Calculated effective hole mass and volume per atom for crystals that contain bromine

Values of effective hole mass and volume per atom were calculated for 7 crystals that contain bromine using PBE in CP2K 2026.2 and are tabulated here. Unlike the other columns, the mean atomic mass follows from the formula alone.

```json
[
  {"crystal": "Na3BrO", "structure": "Pm-3m", "mean atomic mass (u)": 33, "hole mass (mₑ)": 1.49, "volume per atom (Å³)": 19.83},
  {"crystal": "CuBr", "structure": "zinc blende", "mean atomic mass (u)": 72, "hole mass (mₑ)": 0.42, "volume per atom (Å³)": 23.62},
  {"crystal": "LaSc2S4Br", "structure": "P4/mmm", "mean atomic mass (u)": 55, "hole mass (mₑ)": 0.57, "volume per atom (Å³)": 29.72},
  {"crystal": "Ca2SbBr", "structure": "P-6m2", "mean atomic mass (u)": 70, "hole mass (mₑ)": 0.78, "volume per atom (Å³)": 38.69},
  {"crystal": "CsPbBr3", "structure": "cubic perovskite", "mean atomic mass (u)": 116, "hole mass (mₑ)": 0.17, "volume per atom (Å³)": 43.90},
  {"crystal": "Cs2Pb2IBr5", "structure": "I4/mmm", "mean atomic mass (u)": 121, "hole mass (mₑ)": 0.16, "volume per atom (Å³)": 45.29},
  {"crystal": "CsPbI2Br", "structure": "P4/mmm", "mean atomic mass (u)": 135, "hole mass (mₑ)": 0.15, "volume per atom (Å³)": 50.14}
]
```

The effective hole mass mostly decreases as the mean atomic mass increases, with some exceptions. Compare Ca2SbBr and LaSc2S4Br: the mean atomic mass is 70 u for Ca2SbBr and 55 u for LaSc2S4Br, so Ca2SbBr has the higher mean atomic mass. Its effective hole mass is nevertheless larger, at 0.78 mₑ against 0.57 mₑ. Na3BrO shows the largest effective hole mass in the table (1.49 mₑ). The smallest effective hole mass belongs to CsPbI2Br (0.15 mₑ).

Compared with measurement, PBE usually gives slightly larger volumes and correspondingly slightly lower densities.